### Computed effective hole mass and minimum direct gap for a set of sheets that contain hafnium

Listed below are the effective hole mass and minimum direct gap of 10 sheets that contain hafnium, as calculated using GLLB-SC and the GPAW 26.7.0 code. Prior to these calculations, the geometries were relaxed with PBE+D3(BJ).

| crystal | form | hole mass (mₑ) | minimum direct gap (eV) |
|---|---|---|---|
| HfS2 | 5 layers | 3.791 | 2.86 |
| HfS3 | single layer | 0.524 | 2.11 |
| ZrHfSe2S2 | single layer | 0.226 | 1.46 |
| Hf3SeS5 | 2 layers | 0.278 | 1.96 |
| HfNCl | 2 layers | 0.407 | 3.81 |
| HfSe2 | 3 layers | 0.221 | 2.12 |
| ZrHf3S8 | 2 layers | 0.308 | 2.17 |
| HfSnSe4 | single layer | 0.309 | 1.76 |
| ZrHfSe4 | single layer | 0.213 | 1.14 |
| ZrHfS4 | 2 layers | 0.314 | 2.16 |

The largest minimum direct gap in the table is that of HfNCl, at 3.81 eV, whereas ZrHfSe4, at 1.14 eV, has the smallest. For most of the crystals, a larger effective hole mass goes together with a larger minimum direct gap.

Not all crystals follow this pattern. The effective hole mass is larger for HfS3 (0.524 mₑ) than for ZrHf3S8 (0.308 mₑ), whereas the minimum direct gap of HfS3 (2.11 eV) is smaller than that of ZrHf3S8 (2.17 eV). The trend is also broken by HfSnSe4 relative to HfSe2: despite a larger effective hole mass (0.309 mₑ versus 0.221 mₑ), HfSnSe4 shows a minimum direct gap of 1.76 eV, which is smaller than the 2.12 eV of HfSe2. For the 5 crystals that contain selenium, the mean minimum direct gap amounts to 1.69 eV. The remaining crystals average 2.62 eV.